## Computed volume per atom and density of some crystals that contain indium

Here we compare 17 crystals that contain indium by their volume per atom and density. The values are not measured but calculated, with MACE-MPA-0 in MACE. Unlike the other columns, the mean atomic mass was not calculated but taken from the formula.

```
crystal      structure  mean atomic mass (u)  volume per atom (Å³)  density (g/cm³)
YAl4In3O12          R3                  36.7                  11.1            5.506
Sc3InN4         P4/mmm                  38.2                  11.9            5.331
MgTiIn2O6       P4/mmm                  39.8                  12.1            5.472
ZnIn2O4           Pnma                  51.3                  13.6            6.276
AlIn3N4         Pmc2_1                  53.4                  14.5            6.099
YSc3In2P2N4       C2/m                  47.6                  15.1            5.241
In7Cu2Ag2Au         P2                 112.0                  21.2            8.777
In5P3N2           Imm2                  69.5                  21.7            5.308
CuInS2              P1                  60.6                  21.9            4.590
Ga3InAsP3         Amm2                  61.5                  23.0            4.443
In3Cu             Immm                 102.0                  23.2            7.308
In2CuAgS4          I-4                  66.2                  23.6            4.662
Ga2In2BiP3          Cm                  83.9                  26.4            5.266
AlGaIn2As4        P3m1                  78.3                  26.6            4.883
Ga3InSbAs3        Amm2                  83.8                  26.7            5.213
Rb2InCuCl6       Fm-3m                  56.2                  27.0            3.458
InTlBrCl          P4mm                 108.6                  32.7            5.520
```

- As a rule, though not always, the crystals whose mean atomic mass is higher are also those whose volume per atom is larger.
- An exception is In7Cu2Ag2Au: its mean atomic mass is higher than that of Rb2InCuCl6 (112.0 u against 56.2 u), yet its volume per atom is smaller (21.2 Å³ against 27.0 Å³).
- If we separate the 3 crystals that contain oxygen from the rest, we find a mean volume per atom of 12.3 Å³ for them and of 22.5 Å³ for the others.